## Poisson's ratio, longitudinal speed of sound, density and transverse speed of sound calculated for crystals that contain zinc

We calculated the Poisson's ratio, longitudinal speed of sound, density and transverse speed of sound of 9 crystals that contain zinc with r2SCAN+D3(BJ) in the unnamed plane-wave code. The results are collected in the table. Calculations of this kind cannot tell whether each of these crystals can be prepared, and some of them exist only on paper.

```
crystal               Poisson's ratio  longitudinal speed of sound (km/s)  density (g/cm³)  transverse speed of sound (km/s)
Zn3Hg3Te2Se3S (P31m)             0.34                               3.442             6.84                               1.7
Zn3Hg3TeSe3S2 (P31m)             0.35                               3.557             6.74                               1.7
ZnHgSeS (R3m)                    0.35                               3.671             6.56                               1.7
ScZn2Ga3O8 (R-3m)                0.31                               7.212             5.73                               3.8
ScZnGaO4 (Imma)                  0.31                               7.356             5.26                               3.9
Sc3ZnGaCdO8 (R3m)                0.33                               7.049             5.07                               3.5
Sc3Zn2GaO8 (R-3m)                0.30                               7.585             4.83                               4.0
Sc2ZnO4 (spinel)                 0.29                               7.890             4.43                               4.3
K2MgZnF6 (Fm-3m)                 0.27                               6.289             3.66                               3.5
```

Of the crystals listed, Zn3Hg3Te2Se3S has the highest density (6.84 g/cm³) and K2MgZnF6 the lowest (3.66 g/cm³). In general, the density is higher where the Poisson's ratio is higher. ZnHgSeS and Zn3Hg3Te2Se3S run against this tendency. The Poisson's ratio is 0.35 for ZnHgSeS and 0.34 for Zn3Hg3Te2Se3S, but the density of ZnHgSeS, 6.56 g/cm³, is lower than that of Zn3Hg3Te2Se3S, 6.84 g/cm³. The 3 crystals that contain sulfur have a mean density of 6.71 g/cm³. For the others, the mean is 4.83 g/cm³.